Here are 7 crystals of space group R-3m that contain oxygen. For each one the table gives the phonon-limited resistivity at 300 K, mean nearest-neighbour distance and lattice parameter c. These are calculated values, from PBEsol runs in the unnamed code.

```
crystal	resistivity from phonons at 300 K (μΩ cm)	mean nearest-neighbour distance (Å)	c (Å)
Sc2AsO	65.70	2.4013	17.33
Hf2CO	17.25	2.2580	15.90
Ti2CO	13.43	2.1096	15.01
PdIrO2	21.21	2.0050	17.62
PdRhO2	10.14	1.9900	17.97
CoPtO2	3.84	1.9125	17.72
CoPdO2	4.50	1.9094	17.63
```

- The highest phonon-limited resistivity at 300 K belongs to Sc2AsO, with 65.70 μΩ cm. The lowest phonon-limited resistivity at 300 K belongs to CoPtO2, with 3.84 μΩ cm.
- Crystals with a higher phonon-limited resistivity at 300 K tend to have a larger mean nearest-neighbour distance as well. The rule is not strict.
- PdIrO2 and Hf2CO break the pattern. With 21.21 μΩ cm against 17.25 μΩ cm, PdIrO2 has the higher phonon-limited resistivity at 300 K. Its mean nearest-neighbour distance of 2.0050 Å is smaller than the 2.2580 Å of Hf2CO.